### Crystals of two elements and their calculated electron mean free path at 300 K and volume per atom

The table below lists the electron mean free path at 300 K and volume per atom of 15 crystals of two elements, all of which were calculated with PBEsol in the unnamed code.

| crystal | electron mean free path at 300 K (nm) | volume per atom (Å³) |
|---|---|---|
| PtRh3 (P-6m2) | 4 | 13.96 |
| Ir3Ge (I4/mcm) | 4 | 14.13 |
| TiP (NiAs type) | 4 | 15.33 |
| Rh2W (Cmcm) | 5 | 14.09 |
| Rh5Mo (P-62m) | 6 | 13.72 |
| Nb3Mo (Fm-3m) | 6 | 16.83 |
| TaZn2 (cubic Laves) | 8 | 14.32 |
| GaNi (CsCl type) | 9 | 11.86 |
| Pd2Si (P-62m) | 10 | 13.87 |
| VW (CsCl type) | 11 | 14.16 |
| LiAl (Fd-3m) | 12 | 15.77 |
| NbMo (P4/mmm) | 13 | 16.32 |
| AlCu (WC type) | 19 | 13.22 |
| NbIr3 (Cu3Au type) | 19 | 14.62 |
| Cu3Ag (Cmmm) | 34 | 12.78 |

The electron mean free path at 300 K and the volume per atom do not appear to be connected in any clear way for these crystals. If we group together the 3 crystals that contain niobium, their mean volume per atom comes to 15.92 Å³, while the other crystals average 13.93 Å³. Among these crystals, Nb3Mo has the largest volume per atom, at 16.83 Å³, while GaNi has the smallest, at 11.86 Å³.